# Net spin moment per atom and formation energy across crystals that contain oxygen

Using PBE as implemented in VASP 6.6.1, we obtain the net spin moment per atom and formation energy of 13 crystals that contain oxygen, shown in the table. The calculations do not produce the mean atomic mass, which follows from the chemical formula.

| crystal | net moment per atom (μB) | mean atomic mass (u) | formation energy (eV/atom) |
|---|---|---|---|
| MnSnO3 (R-3) | 0.000 | 44.33 | -1.53 |
| LuCrO3 (R-3c) | 0.000 | 54.99 | -2.77 |
| HfTi2NbO8 (Pm) | 0.059 | 41.26 | -3.03 |
| CdCu2GeO4 (P-3m1) | 0.082 | 47.02 | -0.71 |
| Zn5CuO6 (Cm) | 0.083 | 40.54 | -1.24 |
| Co3NiO6 (R3) | 0.100 | 33.15 | -1.00 |
| Ce2LuYO6 (Pm) | 0.200 | 64.01 | -3.41 |
| TaNbV2O8 (Immm) | 0.328 | 41.98 | -2.55 |
| Co2RuO4 (Imma) | 0.379 | 40.42 | -0.89 |
| La2TiFeO6 (Fm-3m) | 0.400 | 47.75 | -2.82 |
| MgNiO2 (Fd-3m) | 0.500 | 28.75 | -1.67 |
| NdYO3 (P3m1) | 0.600 | 56.23 | -3.42 |
| Fe4O5 (Cmcm) | 1.886 | 33.71 | -1.03 |

Across the table, the mean atomic mass does not follow the net spin moment per atom in any clear way.